**Films with (100) faces: ionisation energy, band gap and electron affinity**

For 8 films with (100) faces I computed the ionisation energy, band gap and electron affinity using LDA as implemented in GPAW. The values are collected below. The crystal structures were relaxed beforehand with PBEsol, not with the method used here.

| crystal | crystal structure | film | ionisation energy (eV) | band gap (eV) | electron affinity (eV) |
|---|---|---|---|---|---|
| SiO2(100) | rutile | 18.9 Å | 8.79 | 4.6 | 4.2 |
| Ga2O3(100) | C2/m | 11.9 Å | 7.39 | 2.2 | 5.2 |
| ZrO2(100) | P4_2/nmc | 3.6 Å | 6.47 | 3.5 | 3.0 |
| LiSbBr2F2(100) | Pmn2_1 | 5.9 Å | 6.28 | 2.2 | 4.1 |
| AlGa2P3(100) | Imm2 | 7.7 Å | 5.68 | 1.2 | 4.5 |
| Ga3AsP2(100) | Cmc2_1 | 17.5 Å | 5.30 | 1.2 | 4.1 |
| Si3GeSn2(100) | I-4m2 | 4.1 Å, H-capped | 4.88 | 1.4 | 3.5 |
| Zr4HfO10(100) | I4/m | 8.0 Å | 4.39 | 0.8 | 3.6 |

As a rule, a larger band gap goes with a higher ionisation energy in this table. Si3GeSn2(100) does not fit this: its band gap is larger than that of AlGa2P3(100) (1.4 eV against 1.2 eV), yet its ionisation energy is lower (4.88 eV against 5.68 eV). The largest band gap here belongs to SiO2(100), at 4.6 eV. At the other end is Zr4HfO10(100), with 0.8 eV.